### Table of density, formation energy, minimum direct gap and mean nearest-neighbour distance for crystals that contain indium

My calculations with rev-vdW-DF2 in VASP 6.6.1 gave the density, formation energy, minimum direct gap and mean nearest-neighbour distance of the 10 crystals that contain indium shown in the table.

```
crystal	structure	density (g/cm³)	formation energy (eV/atom)	minimum direct gap (eV)	mean nearest-neighbour distance (Å)
InB7N8	Cmm2	3.213	-0.816	2.66	1.4946
VInPb2O6	Pmm2	7.632	-1.841	1.31	1.9794
InPb2PO6	Pmm2	7.946	-1.656	1.26	1.9188
YGa4InN6	P3m1	5.893	-0.559	0.71	1.9934
YInGe2Te5	P3m1	6.040	-0.484	0.69	2.9562
In3Ag5O4	Cm	6.809	-0.334	0.49	2.1067
Ga2InTeSe2	Cm	5.244	-0.435	0.25	2.5576
GaInN2	P3m1	6.452	-0.230	0.23	2.0063
Ga3InTe4	P3m1	5.424	-0.302	0.16	2.6417
ZnIn2S4	P6_3mc	4.340	-0.672	0.15	2.4589
```

Crystals with a larger minimum direct gap mostly have a smaller mean nearest-neighbour distance, though this is a tendency and not a strict rule. For YInGe2Te5 and GaInN2, the relation is reversed. The minimum direct gap of YInGe2Te5 is larger (0.69 eV against 0.23 eV), but its mean nearest-neighbour distance is larger (2.9562 Å against 2.0063 Å). Averaged over the 4 crystals that contain gallium, the minimum direct gap is 0.34 eV. For the remaining crystals the average is 1.09 eV.